13 crystals of space group Cmc2_1. Columns: volume per atom and band gap. Values calculated with PBE, run in VASP. The mean atomic mass needs no calculation and is given from the formula.

| crystal | volume per atom (Å³) | band gap (eV) | mean atomic mass (u) |
|---|---|---|---|
| Si3N2 | 14.0 | 1.2 | 22.45 |
| Mg2CdS3 | 24.1 | 2.6 | 42.87 |
| AlB2Sb3 | 21.7 | 0.6 | 68.98 |
| Zr3S2 | 20.4 | 0.0 | 67.56 |
| Al2GaN3 | 11.0 | 3.2 | 27.62 |
| Ga2BAs3 | 19.9 | 0.7 | 62.50 |
| ScGa2As3 | 25.5 | 1.3 | 68.19 |
| ScAl2N3 | 11.7 | 3.0 | 23.49 |
| Zn3Se2S | 22.4 | 1.5 | 64.36 |
| Ga2InN3 | 13.0 | 0.9 | 49.38 |
| SiC | 10.5 | 2.3 | 20.05 |
| Mg2ZnS3 | 22.0 | 3.0 | 35.03 |
| AlIn2As3 | 27.4 | 0.2 | 80.23 |

- Range of band gap: from 0.0 eV for Zr3S2 to 3.2 eV for Al2GaN3.
- Crystals with a larger band gap mostly have a lower mean atomic mass.
- Counterexample: band gap of Mg2CdS3 is larger than that of Si3N2 (2.6 eV, 1.2 eV), yet the mean atomic mass of Mg2CdS3 is higher (42.87 u, 22.45 u).
- One more deviation concerns Al2GaN3 and SiC. Of the two, Al2GaN3 has the larger band gap, 3.2 eV to 2.3 eV. Its mean atomic mass (27.62 u) is nevertheless higher than that of SiC (20.05 u).

With PBE, band gaps are typically underestimated relative to measurement.